We calculated the defect formation energy and outward shift of the neighbours of 8 point defects in crystals that contain tungsten with r2SCAN+D3(BJ) in VASP 6.6.1 and list the results below.

| crystal | crystal structure | defect | defect formation energy (eV) | mean outward shift of neighbours (Å) |
|---|---|---|---|---|
| NbW2MoS8 | P-6m2 | S vacancy (site 3 of 4), cell of 35 atoms | 3.7 | -0.030 |
| W2Se3S | P3m1 | W vacancy (next to 6 Se), cell of 23 atoms | 5.1 | -0.018 |
| NbW3SeS7 | P3m1 | W vacancy (site 1 of 3), cell of 35 atoms | 5.6 | 0.009 |
| TaWMo2S8 | P3m1 | Ta-on-Mo antisite (site 1 of 2), cell of 36 atoms | -0.6 | 0.028 |
| ReWMo2S8 | Pmm2 | S-on-Mo antisite (site 1 of 2), cell of 24 atoms | 4.9 | 0.034 |
| TiWSe2S2 | P-6m2 | S-on-W antisite, cell of 24 atoms | 4.5 | 0.057 |
| ZrWMo2S8 | Pmm2 | S-on-Mo antisite (site 2 of 2), cell of 24 atoms | 5.7 | 0.058 |
| ZrWSeS3 | P3m1 | Zr-on-W antisite, cell of 24 atoms | -1.9 | 0.085 |

The defect formation energy and the outward shift of the neighbours show no clear relation in this table. With a defect formation energy of 5.6 eV, the W vacancy in NbW3SeS7 nearly matches the S-on-Mo antisite in ZrWMo2S8 at 5.7 eV, yet the outward shift of the neighbours differs markedly, 0.009 Å against 0.058 Å. The defect formation energy ranges from -1.9 eV for the Zr-on-W antisite in ZrWSeS3 to 5.7 eV for the S-on-Mo antisite in ZrWMo2S8.

The defects are neutral, and their energies refer to atoms exchanged with the pure elements.